Maximum atomic spin moment and gap between filled and empty levels for point defects in crystals that contain sulfur

The table lists the maximum atomic spin moment and gap between filled and empty levels of 8 point defects in crystals that contain sulfur, calculated with RPBE in SIESTA 5.4.2. The structures used here are those relaxed with PBE.

\begin{tabular}{lrrrr}
\hline
crystal & crystal structure & defect & max. spin moment of an atom (μB) & gap between filled and empty levels (eV) \\
\hline
PtSn2Se2S4 & – & Sb-doped, sheet, cell of 27 atoms & 0.281 & 0.000 \\
FeS2 & Pnnm & Cl-doped, +2\% biaxial strain in the (001) plane, cell of 24 atoms & 0.303 & 0.087 \\
MgZnSeS & Pmm2 & As-doped, cell of 32 atoms & 0.570 & 0.443 \\
Ga4GeS8 & C2/m & As-doped, cell of 39 atoms & 0.542 & 0.230 \\
LiCrSeS & R3m & S-on-Se antisite, cell of 28 atoms & 2.977 & 1.024 \\
ZnS & wurtzite & H interstitial, −0.5\% biaxial strain in the (0001) plane, cell of 37 atoms & 0.328 & 0.212 \\
Al4Te2SeS & Pm & As-doped, cell of 32 atoms & 0.498 & 0.079 \\
Ge2Se3S & C2 & P-doped, +2\% biaxial strain in the (100) plane, cell of 36 atoms & 0.767 & 0.602 \\
\hline
\end{tabular}

The maximum atomic spin moment ranges from 0.281 μB for Sb-doped PtSn2Se2S4 to 2.977 μB for the S-on-Se antisite in LiCrSeS. Crystals with a larger maximum atomic spin moment mostly have a larger gap between filled and empty levels. As-doped Al4Te2SeS and Cl-doped FeS2 run against the tendency. As-doped Al4Te2SeS has the larger maximum atomic spin moment, 0.498 μB against 0.303 μB, yet the smaller gap between filled and empty levels, 0.079 eV against 0.087 eV.